# Crystals of space group R3m: volume per atom and maximum zone-centre phonon frequency without LO shift

We report the volume per atom and maximum zone-centre phonon frequency without LO shift of 8 crystals of space group R3m. The values were obtained from GFN1-xTB calculations in tblite 0.8.0. The mean atomic mass in the table is not a result of the calculations. It follows directly from the chemical formula.

| crystal | volume per atom (Å³) | mean atomic mass (u) | max. phonon at Γ, no LO shift (cm⁻¹) |
|---|---|---|---|
| Al3GaInAs5 | 22.95 | 64.0 | 359.6 |
| GaIn3P4 | 25.32 | 67.3 | 361.7 |
| GaIn6P7 | 25.89 | 69.7 | 361.8 |
| Al3GaSbAs3 | 23.17 | 62.1 | 395.7 |
| Si7Ge3 | 22.57 | 41.4 | 438.3 |
| HfTi3CN3 | 9.78 | 47.0 | 566.4 |
| Al2InBAs4 | 20.61 | 59.9 | 598.5 |
| In3BAs2P2 | 23.40 | 70.9 | 622.1 |

A higher mean atomic mass generally goes with a larger volume per atom, although not in every case. A departure from this pattern appears for Al3GaInAs5 and Al3GaSbAs3. The mean atomic mass is higher for Al3GaInAs5 (64.0 u) than for Al3GaSbAs3 (62.1 u), yet the volume per atom is smaller for Al3GaInAs5 (22.95 Å³) than for Al3GaSbAs3 (23.17 Å³).